# Computed maximum zone-centre phonon frequency without LO shift and formation energy, crystals of four elements

I used the unnamed code with HSE06 to calculate the maximum zone-centre phonon frequency without LO shift and formation energy of the 17 crystals of four elements in this table.

\begin{tabular}{lrr}
\hline
crystal & max. phonon at Γ, no LO shift (cm⁻¹) & formation energy (eV/atom) \\
\hline
Zr2SiGeO8 (I-4m2) & 982.37 & -2.9640 \\
Ca2ZnWO6 (I4/m) & 880.67 & -2.4659 \\
Lu2TaN3O (Immm) & 806.91 & -1.7110 \\
Sr2CaRuO6 (I4/m) & 780.13 & -2.1608 \\
SrReTeO6 (P312) & 721.63 & -1.6334 \\
BaNaTi2O6 (P4/mmm) & 710.70 & -2.6785 \\
TiAlWC (P-3m1) & 702.40 & -0.4593 \\
BaSrPb2O6 (Imm2) & 650.77 & -1.6829 \\
HfTi2NbN4 (P4/mmm) & 637.51 & -1.6008 \\
HfTi3CN3 (Pm-3m) & 622.04 & -1.6257 \\
Al2Cu2SeS3 (C2) & 438.41 & -0.9405 \\
Al2Au2SeS3 (C2) & 435.87 & -0.6935 \\
ZnSnAsP (R3m) & 336.82 & -0.2273 \\
BaAuSi2Ge (I4mm) & 308.80 & -0.3711 \\
MnCoIrGe (F-43m) & 261.09 & -0.4727 \\
Zr4PdPt3Ge4 (P-43m) & 245.78 & -1.1440 \\
ZnInAsSe (R3m) & 234.70 & -0.5716 \\
\hline
\end{tabular}

The formation energy ranges from -2.9640 eV/atom for Zr2SiGeO8 to -0.2273 eV/atom for ZnSnAsP. On the whole, the formation energy is lower where the maximum zone-centre phonon frequency without LO shift is higher. TiAlWC and Zr4PdPt3Ge4 go against this. TiAlWC has the higher maximum zone-centre phonon frequency without LO shift of the two, 702.40 cm⁻¹ compared with 245.78 cm⁻¹, but its formation energy, -0.4593 eV/atom, is higher than the -1.1440 eV/atom of Zr4PdPt3Ge4. I split the table: the 7 crystals that contain oxygen average -2.1852 eV/atom in formation energy, the remaining ones -0.8106 eV/atom. Some of these crystals exist only on paper, and calculations of this kind cannot show which of them can be made.